**Computed Fermi velocity, density and mean nearest-neighbour distance of crystals that contain tellurium**

Below are PBEsol values of Fermi velocity, density and mean nearest-neighbour distance for 17 crystals that contain tellurium, obtained with CP2K. The mean atomic mass is not a calculated result but follows from the formula.

```json
[
  {"crystal": "HgPbTeSe", "structure": "P4/mmm", "mean Fermi velocity (×10⁵ m/s)": 6.579, "density (g/cm³)": 8.71, "mean nearest-neighbour distance (Å)": 2.98, "mean atomic mass (u)": 153.6},
  {"crystal": "PtTeSe", "structure": "P3m1", "mean Fermi velocity (×10⁵ m/s)": 5.397, "density (g/cm³)": 10.01, "mean nearest-neighbour distance (Å)": 2.61, "mean atomic mass (u)": 133.9},
  {"crystal": "CuBiTe2", "structure": "R-3m", "mean Fermi velocity (×10⁵ m/s)": 7.091, "density (g/cm³)": 8.21, "mean nearest-neighbour distance (Å)": 2.91, "mean atomic mass (u)": 131.9},
  {"crystal": "NiPtTe2", "structure": "R3m", "mean Fermi velocity (×10⁵ m/s)": 6.393, "density (g/cm³)": 9.84, "mean nearest-neighbour distance (Å)": 2.56, "mean atomic mass (u)": 127.2},
  {"crystal": "AlAuTe2", "structure": "P-3m1", "mean Fermi velocity (×10⁵ m/s)": 6.940, "density (g/cm³)": 8.16, "mean nearest-neighbour distance (Å)": 2.89, "mean atomic mass (u)": 119.8},
  {"crystal": "RhTe", "structure": "zinc blende", "mean Fermi velocity (×10⁵ m/s)": 6.205, "density (g/cm³)": 7.37, "mean nearest-neighbour distance (Å)": 2.56, "mean atomic mass (u)": 115.3},
  {"crystal": "CuSbTe2", "structure": "R-3m", "mean Fermi velocity (×10⁵ m/s)": 8.780, "density (g/cm³)": 7.16, "mean nearest-neighbour distance (Å)": 2.88, "mean atomic mass (u)": 110.1},
  {"crystal": "LuCoTeSe", "structure": "P3m1", "mean Fermi velocity (×10⁵ m/s)": 3.115, "density (g/cm³)": 9.21, "mean nearest-neighbour distance (Å)": 2.60, "mean atomic mass (u)": 110.1},
  {"crystal": "Cd2TeSe", "structure": "R-3m", "mean Fermi velocity (×10⁵ m/s)": 4.791, "density (g/cm³)": 7.11, "mean nearest-neighbour distance (Å)": 2.90, "mean atomic mass (u)": 107.8},
  {"crystal": "CsGaTeSe", "structure": "Pmm2", "mean Fermi velocity (×10⁵ m/s)": 3.376, "density (g/cm³)": 4.45, "mean nearest-neighbour distance (Å)": 2.76, "mean atomic mass (u)": 102.3},
  {"crystal": "InCoTeSe", "structure": "P3m1", "mean Fermi velocity (×10⁵ m/s)": 4.226, "density (g/cm³)": 7.11, "mean nearest-neighbour distance (Å)": 2.62, "mean atomic mass (u)": 95.1},
  {"crystal": "FeNiTe2", "structure": "P-3m1", "mean Fermi velocity (×10⁵ m/s)": 2.867, "density (g/cm³)": 8.65, "mean nearest-neighbour distance (Å)": 2.61, "mean atomic mass (u)": 92.4},
  {"crystal": "YCoTeSe", "structure": "P3m1", "mean Fermi velocity (×10⁵ m/s)": 2.890, "density (g/cm³)": 7.17, "mean nearest-neighbour distance (Å)": 2.62, "mean atomic mass (u)": 88.6},
  {"crystal": "TiTe", "structure": "WC type", "mean Fermi velocity (×10⁵ m/s)": 1.926, "density (g/cm³)": 6.93, "mean nearest-neighbour distance (Å)": 2.78, "mean atomic mass (u)": 87.7},
  {"crystal": "ScTe", "structure": "NiAs type", "mean Fermi velocity (×10⁵ m/s)": 3.566, "density (g/cm³)": 5.78, "mean nearest-neighbour distance (Å)": 2.92, "mean atomic mass (u)": 86.3},
  {"crystal": "ScTe", "structure": "rock salt", "mean Fermi velocity (×10⁵ m/s)": 5.894, "density (g/cm³)": 5.82, "mean nearest-neighbour distance (Å)": 2.91, "mean atomic mass (u)": 86.3},
  {"crystal": "ScCoTeSe", "structure": "P3m1", "mean Fermi velocity (×10⁵ m/s)": 2.801, "density (g/cm³)": 6.83, "mean nearest-neighbour distance (Å)": 2.56, "mean atomic mass (u)": 77.6}
]
```

Mean atomic mass and Fermi velocity tend to increase together across the table. LuCoTeSe and ScTe (rock salt) run against this trend. The mean atomic mass of LuCoTeSe is higher (110.1 u against 86.3 u), but its Fermi velocity is lower (3.115 ×10⁵ m/s against 5.894 ×10⁵ m/s). The Fermi velocity is highest for CuSbTe2, at 8.780 ×10⁵ m/s, and lowest for TiTe, at 1.926 ×10⁵ m/s. A mean Fermi velocity of 3.258 ×10⁵ m/s holds for the 4 crystals that contain cobalt, compared with 5.370 ×10⁵ m/s for the others. TiTe and ScTe (rock salt) match closely in mean atomic mass, at 87.7 u and 86.3 u, yet their Fermi velocities are 1.926 ×10⁵ m/s and 5.894 ×10⁵ m/s.